## Volume per atom and minimum direct gap for a set of crystals of two elements

Listed below are the volume per atom and minimum direct gap of 12 crystals of two elements, as calculated with r2SCAN+rVV10 in VASP. Mean atomic masses are derived from the formulas and do not come from the calculations.

| crystal | structure | volume per atom (Å³) | minimum direct gap (eV) | mean atomic mass (u) |
|---|---|---|---|---|
| HgCl | I4/mmm | 26.95 | 3.27 | 118.02 |
| SiSe2 | CdI2 type | 21.69 | 1.44 | 62.01 |
| MgI2 | R-3m | 34.42 | 4.21 | 92.70 |
| PbTe | zinc blende | 47.44 | 1.31 | 167.40 |
| TlI | zinc blende | 59.44 | 2.99 | 165.64 |
| BAs | Fmm2 | 18.98 | 0.85 | 42.87 |
| AuCl3 | P2_1/c | 25.50 | 1.49 | 75.83 |
| WO3 | P6/mmm | 15.01 | 1.74 | 57.96 |
| BP | wurtzite | 11.60 | 2.93 | 20.89 |
| Li3P | P6_3/mmc | 14.46 | 2.45 | 12.95 |
| YbTe | rock salt | 30.86 | 2.77 | 150.32 |
| HfO2 | Pbcn | 12.01 | 5.33 | 70.16 |

Of all entries, TlI has the largest volume per atom (59.44 Å³) and BP the smallest (11.60 Å³). A higher mean atomic mass usually goes with a larger volume per atom in this table, with some exceptions. For HfO2 and BAs the tendency is reversed: mean atomic mass 70.16 u against 42.87 u, volume per atom 12.01 Å³ against 18.98 Å³, so HfO2 has the higher mean atomic mass but the smaller volume per atom.